The table below lists 9 crystals of four elements together with their elastic constant C13 and elastic constant C12, all of which were calculated with PET-OMat-S+D3(BJ) in UPET.

\begin{tabular}{lrrr}
\hline
crystal & structure & C13 (GPa) & C12 (GPa) \\
\hline
Cs2ZnPbBr6 & I4/m & 22.33 & 16 \\
Sc4CdAs4S & R3m & 54.39 & 55 \\
CaMg2BiAs & P3m1 & 27.49 & 31 \\
ZrHfSnS6 & P3m1 & 10.76 & 35 \\
CsRbSn2I6 & P4/mmm & 4.96 & 5 \\
Cu2SiPbSe4 & I-4 & 48.62 & 45 \\
Cd2HgTe2Se & P3m1 & 28.86 & 34 \\
Mg2In2Te2Se3 & P-3m1 & 18.35 & 31 \\
CsRbCa2I6 & P4/mmm & 6.20 & 7 \\
\hline
\end{tabular}

The two ends of the table in elastic constant C12 are Sc4CdAs4S, with 55 GPa, and CsRbSn2I6, with 5 GPa, the former having the highest elastic constant C12 and the latter the lowest elastic constant C12. Crystals with a higher elastic constant C13 tend to have a higher elastic constant C12 as well, although this is a tendency rather than a strict rule. Compare CaMg2BiAs with ZrHfSnS6: CaMg2BiAs has the higher elastic constant C13, 27.49 GPa against 10.76 GPa, while its elastic constant C12 of 31 GPa is lower than the 35 GPa of ZrHfSnS6. If we separate out the 3 crystals that contain caesium, their mean elastic constant C12 is 9 GPa, while the others average 38 GPa.